9 single layers that contain tellurium, mean nearest-neighbour distance and density of states near the Fermi level. All values calculated with PBEsol in GPAW 26.7.0.

```
crystal	mean nearest-neighbour distance (Å)	DOS within 0.2 eV of the Fermi level (states/eV per atom)
NiTe	2.51	0.989
Ga2TeSe2	2.61	0.278
CuTe	2.58	0.323
ScGaGeTe4	2.77	0.371
HfSnTeS3	2.57	0.161
AlGa2Sb3Te9	2.84	0.228
TiTaSnTe6	2.77	0.367
HfTaTe2S2	2.59	0.516
TiSnTeS3	2.49	0.201
```

In this table, density of states near the Fermi level does not follow mean nearest-neighbour distance in any clear way. NiTe has the highest density of states near the Fermi level in the table (0.989 states/eV per atom), HfSnTeS3 the lowest (0.161 states/eV per atom).